For 8 crystals of space group I4/mmm we collect here the density, formation energy and mean nearest-neighbour distance, obtained from calculations with PBEsol in the unnamed code. Unlike the other columns, the mean atomic mass is not calculated but read off from the formula.

| crystal | density (g/cm³) | formation energy (eV/atom) | mean nearest-neighbour distance (Å) | mean atomic mass (u) |
|---|---|---|---|---|
| Co2NiPt5 | 17.7 | -0.05 | 2.67 | 143.99 |
| Ta2Ru | 15.8 | -0.27 | 2.74 | 154.32 |
| Zn3AgPt4 | 15.6 | -0.39 | 2.70 | 135.54 |
| Ta2V | 14.2 | 0.03 | 2.71 | 137.61 |
| ZrTa2Nb2N5 | 10.9 | -1.27 | 2.19 | 70.90 |
| BaZn2As2 | 6.3 | -0.66 | 2.72 | 83.59 |
| Ti2Pb3S7 | 6.0 | -0.79 | 2.52 | 78.48 |
| AlGa3P2N2 | 5.2 | 0.14 | 2.33 | 40.76 |

Crystals with a higher mean atomic mass mostly show a higher density too, even if a few do not follow this pattern. A counterexample is provided by Ta2Ru and Co2NiPt5. With a mean atomic mass of 154.32 u, Ta2Ru lies above Co2NiPt5 at 143.99 u, but its density, at 15.8 g/cm³, is lower than the 17.7 g/cm³ found for Co2NiPt5. Although the atoms of Ta2Ru are heavier, it is the less dense of the two. The reason is that they take up more room: 16.2 Å³ per atom, against 13.5 Å³ for Co2NiPt5.